Minimum direct gaps in crystals that contain tin from calculations

This table lists the minimum direct gaps of 16 crystals that contain tin. The values were calculated with PBE in GPAW. Before these calculations, all structures were relaxed with rev-vdW-DF2. The mean atomic mass depends only on the chemical formula. It is therefore not a calculated property.

```
crystal       structure  mean atomic mass (u)  minimum direct gap (eV)
Sn2BiSb3Te8          Cm                130.89                     0.19
SnBiSbTe4        P2_1/m                137.12                     0.22
SnSe               Cmcm                 98.84                     0.28
GeSnSe2            Pma2                 87.32                     0.51
Sn8Te2Se3S3          Pm                 96.12                     0.53
SnSe           wurtzite                 98.84                     0.66
Sn2SbS2I3        Cmc2_1                100.50                     0.69
GeSnS2             Pma2                 63.86                     0.70
Sn2AsBr          Pmn2_1                 98.06                     0.72
GeSnSeS              Pm                 75.59                     1.03
CdSn3O4            P4mm                 66.57                     1.23
ZnSn3O4            P4mm                 60.69                     1.65
GeSn3O4              Cm                 61.59                     1.68
Sn2O3              Cmcm                 57.08                     1.77
SnPb2O3          P2_1/m                 96.85                     1.83
SnF2         P2_12_12_1                 52.24                     3.79
```

Of all crystals in the table, SnF2 has the largest minimum direct gap, at 3.79 eV. Sn2BiSb3Te8 has the smallest minimum direct gap, at 0.19 eV. Crystals with a higher mean atomic mass tend to have a smaller minimum direct gap. This is a general trend and not a strict rule. The trend does not hold for SnPb2O3 and GeSnS2. SnPb2O3 has a mean atomic mass of 96.85 u, while GeSnS2 has 63.86 u. However, SnPb2O3 has a minimum direct gap of 1.83 eV, which is larger than the 0.70 eV of GeSnS2. Another case is Sn2SbS2I3 compared with GeSnSe2. Here Sn2SbS2I3 has 100.50 u for the mean atomic mass and GeSnSe2 has 87.32 u. For the minimum direct gap, the value of Sn2SbS2I3 is 0.69 eV and that of GeSnSe2 is 0.51 eV. This means that Sn2SbS2I3 has the higher mean atomic mass but a larger minimum direct gap. The 3 crystals that contain tellurium have a mean minimum direct gap of 0.31 eV. The other crystals have a mean minimum direct gap of 1.27 eV.